This exercise uses 8 crystals that contain phosphorus. Their estimated Vickers hardness, Debye temperature and density come from calculations with PBE in VASP 6.6.1.

```
crystal     structure  estimated Vickers hardness (GPa)  elastic Debye temperature (K)  density (g/cm³)
Al5GaAs5P        Pmm2                                 6                            390            3.655
Ga3AsP2         I-4m2                                 7                            388            4.400
B6AsP2N3         P31m                                25                           1043            3.675
Al2In2As3P       Pmm2                                 5                            310            4.378
Al6AsPN4           Cm                                11                            665            3.303
Al6Sb5P            Cm                                 5                            306            3.901
Ga2InAs2P        Imm2                                 6                            313            4.906
GaIn3Sb3P        Pmm2                                 3                            215            5.223
```

The Debye temperature and the density mostly move in opposite ways. A crystal with a higher Debye temperature usually has a lower density. Not every pair follows the trend. Take Ga3AsP2 and Al6Sb5P, with a Debye temperature of 388 K and 306 K. The density values are 4.400 g/cm³ and 3.901 g/cm³. So the density of Ga3AsP2 is higher, against the trend.